**Computed density, mean nearest-neighbour distance and formation energy of crystals that contain indium**

For 11 crystals that contain indium we computed the density, mean nearest-neighbour distance and formation energy at the MACE-MPA-0 level in MACE. The results are given in the following table. The mean atomic mass is not a calculated result. It follows directly from the formula.

```
crystal       structure  density (g/cm³)  mean nearest-neighbour distance (Å)  formation energy (eV/atom)  mean atomic mass (u)
SrInGe             Pnma            5.473                                 3.00                     −0.4548                 91.69
Al4In2As3P3          Cm            3.812                                 2.43                     −0.4370                 54.60
GaInTeSe           Ima2            5.500                                 2.73                     −0.4127                 97.78
Ga7InP8            P3m1            4.069                                 2.40                     −0.3845                 53.17
AlGaIn6Te8         Amm2            5.564                                 2.86                     −0.3484                112.90
Al2GaInSbAs3         Cm            4.597                                 2.52                     −0.3040                 73.13
Ga2InAs2P          P3m1            4.874                                 2.47                     −0.2931                 72.51
GaIn4Sb2As3          Cm            5.344                                 2.67                     −0.1863                 99.73
In5P4N              R3m            4.845                                 2.46                     −0.0837                 71.20
InCu2Sb            Pmma            7.766                                 2.62                      0.0031                 90.92
InBi               Immm            8.783                                 3.17                      0.0181                161.90
```

There is a tendency for a larger mean nearest-neighbour distance to come with a higher mean atomic mass, with some exceptions. The trend does not hold for SrInGe and GaIn4Sb2As3. The mean nearest-neighbour distance is 3.00 Å for SrInGe and 2.67 Å for GaIn4Sb2As3, while the mean atomic mass is 91.69 u for SrInGe, which is lower than the 99.73 u of GaIn4Sb2As3.